Calculated density and volume per atom for crystals of space group Amm2 that contain nitrogen

I ran 16 crystals of space group Amm2 that contain nitrogen through MACE 0.3.16 at the MACE-MPA-0 level. The table gives their density and volume per atom. I didn't calculate the mean atomic mass. It's taken from the formula of each crystal.

| crystal | mean atomic mass (u) | density (g/cm³) | volume per atom (Å³) |
|---|---|---|---|
| Sr4Ga2PN | 66.9 | 3.901 | 28.462 |
| Ta5Mo3N8 | 81.5 | 12.631 | 10.720 |
| Ta6CN5 | 97.3 | 14.241 | 11.347 |
| Nb8C3N5 | 53.1 | 7.882 | 11.183 |
| Ga4AsN3 | 49.5 | 5.732 | 14.334 |
| Sr4In2PN | 78.1 | 4.318 | 30.049 |
| SnPN3 | 38.3 | 4.497 | 14.158 |
| ZrHf3N2 | 109.1 | 11.551 | 15.687 |
| TaNb2CN2 | 67.8 | 10.085 | 11.163 |
| Sr4Al2PN | 56.2 | 3.222 | 28.956 |
| Hf2Ta3N5 | 97.0 | 14.364 | 11.212 |
| Ga4AsPN2 | 51.6 | 5.169 | 16.576 |
| Hf3Ta5N8 | 97.0 | 14.665 | 10.986 |
| Nb4CN3 | 53.2 | 7.974 | 11.081 |
| Ta2Nb3C2N3 | 70.7 | 10.442 | 11.238 |
| Zr3HfTi2N6 | 52.7 | 7.661 | 11.415 |

Crystals with a higher density mostly have a smaller volume per atom. It's a tendency, not a rule. The trend breaks for Ta6CN5 and Nb4CN3. Their densities are 14.241 g/cm³ and 7.974 g/cm³, their volumes per atom 11.347 Å³ and 11.081 Å³. So Ta6CN5 has the higher density but a larger volume per atom. Why is Ta6CN5 denser than Nb4CN3 with more volume per atom? Its atoms are heavier on average, at 97.3 u against 53.2 u. The series Sr4Al2PN 28.956 Å³, Sr4Ga2PN 28.462 Å³, Sr4In2PN 30.049 Å³ changes just one element, down a group. Here the volume per atom neither rises nor falls steadily.